### The densities of states near the Fermi level of crystals that contain phosphorus from calculation

Below are the densities of states near the Fermi level of 8 crystals that contain phosphorus. They were calculated, not measured. The method was r2SCAN, and the program was VASP. The geometries come from a prior relaxation with PBE. The mean atomic mass depends only on the formula. It is not an output of the calculations.

| crystal | structure | mean atomic mass (u) | DOS within 0.2 eV of the Fermi level (states/eV per atom) |
|---|---|---|---|
| Ba3Hg3As2P | P-6 | 132.73 | 0.4 |
| Sr3Hg3As2P | P-6 | 116.16 | 0.4 |
| SrPbP | P-6m2 | 108.60 | 0.3 |
| GaMo6P | Pm-3 | 84.55 | 0.4 |
| Ga3InSb2P2 | R3m | 78.68 | 0.0 |
| LuCo3P2 | P6/mmm | 68.95 | 0.5 |
| MoP | WC type | 63.46 | 0.4 |
| AlGa3PN3 | P3m1 | 38.64 | 0.1 |

No clear tendency links the density of states near the Fermi level to the mean atomic mass here. LuCo3P2 has the highest density of states near the Fermi level of the table, 0.5 states/eV per atom. Ga3InSb2P2 has the lowest, 0.0 states/eV per atom. The mean density of states near the Fermi level is 0.2 states/eV per atom for the 3 crystals that contain gallium. For the rest it is 0.4 states/eV per atom.